Below are the work function, band gap and surface energy of 13 films with (11-20) faces, each calculated with PBEsol using Quantum ESPRESSO.

| crystal | crystal structure | film | work function (eV) | band gap (eV) | surface energy (J/m²) |
|---|---|---|---|---|---|
| TaNbC2(11-20) | R-3m | 4.7 Å | 4.16 | 0.00 | 3.638 |
| SiSn(11-20) | NiAs type | 3.8 Å | 4.80 | 0.00 | 0.639 |
| Nb2CN(11-20) | R-3m | 6.3 Å | 3.87 | 0.00 | 2.951 |
| Ni2Ge(11-20) | P6_3/mmc | 6.0 Å | 4.90 | 0.00 | 1.612 |
| PdTeSe(11-20) | P3m1 | 9.8 Å | 4.64 | 0.00 | 0.771 |
| NbWC(11-20) | P3m1 | 7.7 Å | 3.90 | 0.00 | 3.632 |
| LiOsO3(11-20) | R3c | 7.6 Å | 5.26 | 0.00 | 1.419 |
| FeCo6(11-20) | R-3m | 3.7 Å | 4.39 | 0.00 | 2.860 |
| GaInSb2(11-20) | R3m | 6.7 Å | 4.60 | 0.00 | 0.490 |
| FeNi(11-20) | WC type | 6.2 Å | 4.34 | 0.00 | 2.636 |
| NiSe(11-20) | R3m | 9.8 Å | 5.00 | 0.00 | 0.704 |
| CrCuSe2(11-20) | R3m | 5.5 Å | 4.96 | 0.00 | 0.595 |
| AlCu2Ag2(11-20) | R3m | 4.2 Å | 4.53 | 0.00 | 1.347 |

- For surface energy, the range runs from 0.490 J/m² for GaInSb2(11-20) up to 3.638 J/m² for TaNbC2(11-20).
- I see a tendency for a larger work function to go with a lower surface energy. It is not without exceptions.
- Compare LiOsO3(11-20) with GaInSb2(11-20): LiOsO3(11-20) has the larger work function (5.26 eV versus 4.60 eV), but a surface energy (1.419 J/m²) that is higher than that of GaInSb2(11-20) (0.490 J/m²).
- The crystals that contain niobium, 3 in number, average 3.407 J/m² in surface energy, while the rest average 1.307 J/m².